Listed here are 6 crystals of space group P4/mbm together with their transverse speed of sound, mean nearest-neighbour distance and shear modulus. The values come from PBE calculations run in the unnamed plane-wave code.

```
crystal	transverse speed of sound (km/s)	mean nearest-neighbour distance (Å)	shear modulus (GPa)
HfPbO3	2.892	2.216	84.34
Ca3Mg2	2.344	3.342	8.85
LiY2Si2	3.571	2.702	47.66
SrHfO3	3.609	2.202	96.85
ScAlO3	5.383	1.929	119.85
LiRh2Si2	3.243	2.506	68.86
```

Here the order by mean nearest-neighbour distance is the order by shear modulus turned around in full. The mean nearest-neighbour distance is largest for Ca3Mg2 and smallest for ScAlO3, with values of 3.342 Å and 1.929 Å.